Below, 6 point defects in crystals that contain antimony are listed together with their maximum gap near the Fermi level and change in volume per atom. All values were computed in the unnamed plane-wave code with PBEsol.

| crystal | crystal structure | defect | max. gap near the Fermi level (eV) | change in volume (%) |
|---|---|---|---|---|
| Al3GaSb2AsP | Pm | Sn-doped, cell of 32 atoms | 0.387 | -0.01 |
| K2TaSbO6 | Fm-3m | N-doped, cell of 40 atoms | 1.894 | 0.62 |
| AlGaSbP | Cm | Zn-doped, −1.5% biaxial strain in the (10-10) plane, cell of 36 atoms | 0.272 | -0.41 |
| InAlSb2 | R3m | Hg-doped, cell of 28 atoms | 0.312 | -0.47 |
| Al8SbAs7 | C2 | 14.3% Sn | 0.648 | 3.31 |
| NbSbO4 | Pna2_1 | 25% Sn | 1.375 | 0.04 |

N-doped K2TaSbO6 and Zn-doped AlGaSbP mark the two ends of the maximum gap near the Fermi level range, at 1.894 eV and 0.272 eV respectively. A larger change in volume per atom is, for most entries, accompanied by a larger maximum gap near the Fermi level. Compared with Hg-doped InAlSb2, Zn-doped AlGaSbP combines a larger change in volume per atom (-0.41 % versus -0.47 %) with a smaller maximum gap near the Fermi level (0.272 eV versus 0.312 eV), contrary to the tendency stated above.